## Computed values of maximum atomic spin moments for crystals that contain chromium

For 14 crystals that contain chromium, the maximum atomic spin moments were computed at the PBE level with CP2K. The results are collected in the table. The calculations were performed on structures previously relaxed at the PBEsol level. Mean atomic masses are obtained from the formulas alone and were not calculated.

| crystal | mean atomic mass (u) | max. spin moment of an atom (μB) |
|---|---|---|
| CrHgPb2S4 (P4/mmm) | 99.4 | 3.672 |
| Ti2CrN3 (C2/c) | 31.6 | 2.408 |
| Ti4CrN3 (P6_3/mmc) | 35.7 | 0.000 |
| NbCrSe2O10 (P4) | 33.1 | 2.099 |
| LuCrAsS (P4/nmm) | 83.5 | 3.308 |
| CrAgS2 (C2/m) | 56.0 | 2.920 |
| HfTiCrN3 (Imm2) | 53.4 | 2.539 |
| Cr6Sb5P (R32) | 79.3 | 2.981 |
| Cr2AlSbSe6 (R3) | 72.7 | 3.330 |
| Zr2Ta3CrN6 (P3m1) | 71.8 | 2.711 |
| TiNbCrN3 (P3m1) | 39.1 | 2.613 |
| CrCuTe2 (P4/mmm) | 92.7 | 3.971 |
| Ti2CrN3 (C2/m) | 31.6 | 2.240 |
| NbCrO4 (Cmmm) | 34.8 | 2.951 |

The maximum atomic spin moment ranges from 0.000 μB for Ti4CrN3 to 3.971 μB for CrCuTe2. Where the maximum atomic spin moment is larger, the mean atomic mass is, as a rule, higher too. An exception is formed by Ti2CrN3 (C2/c) and Ti4CrN3: the maximum atomic spin moment of Ti2CrN3 (C2/c) (2.408 μB) is larger than that of Ti4CrN3 (0.000 μB), yet its mean atomic mass (31.6 u) is lower than that of Ti4CrN3 (35.7 u). A close match in the maximum atomic spin moment is found between Cr6Sb5P and NbCrO4 (2.981 μB and 2.951 μB). Their mean atomic masses, 79.3 u and 34.8 u, are clearly apart.